### Values of volume per atom, maximum zone-centre phonon frequency without LO shift and elastic constant C12 for a set of crystals of three elements

This table lists the volume per atom, maximum zone-centre phonon frequency without LO shift and elastic constant C12 of 12 crystals of three elements. All values were calculated with PBEsol in GPAW.

| crystal | structure | volume per atom (Å³) | max. phonon at Γ, no LO shift (cm⁻¹) | C12 (GPa) |
|---|---|---|---|---|
| CuAgBr2 | P3m1 | 25.1 | 175 | 35.31 |
| GaAlAs2 | R3m | 23.0 | 358 | 44.98 |
| CdAg2S2 | P-3m1 | 19.1 | 252 | 87.19 |
| ZnCdO2 | P-4m2 | 13.8 | 497 | 79.39 |
| K4TeSe | R-3m | 40.0 | 127 | 11.15 |
| AlInBi2 | P-4m2 | 34.7 | 271 | 22.88 |
| AlBAs2 | P-4m2 | 18.0 | 605 | 27.83 |
| NbFeBi | half-Heusler | 18.1 | 251 | 95.49 |
| MgSiAs2 | I-42d | 23.4 | 390 | 45.96 |
| Al2CuIr | P-6m2 | 13.8 | 351 | 93.88 |
| Na2AuSn | F-43m | 21.0 | 204 | 36.59 |
| CdGeO3 | R-3c | 10.4 | 739 | 162.18 |

In this set, CdGeO3 has the highest elastic constant C12: 162.18 GPa. K4TeSe lies at the other end, with 11.15 GPa. Now compare volume per atom and elastic constant C12. Crystals with a larger volume per atom mostly have a lower elastic constant C12. This is a tendency, not a strict rule. Not every pair follows the trend. For MgSiAs2 the volume per atom is 23.4 Å³ and the elastic constant C12 is 45.96 GPa. For AlBAs2 they are 18.0 Å³ and 27.83 GPa. So MgSiAs2 has the larger volume per atom, but its elastic constant C12 is higher. Split the table in two. The 3 crystals that contain cadmium have a mean elastic constant C12 of 109.59 GPa. The others have a mean of 46.01 GPa.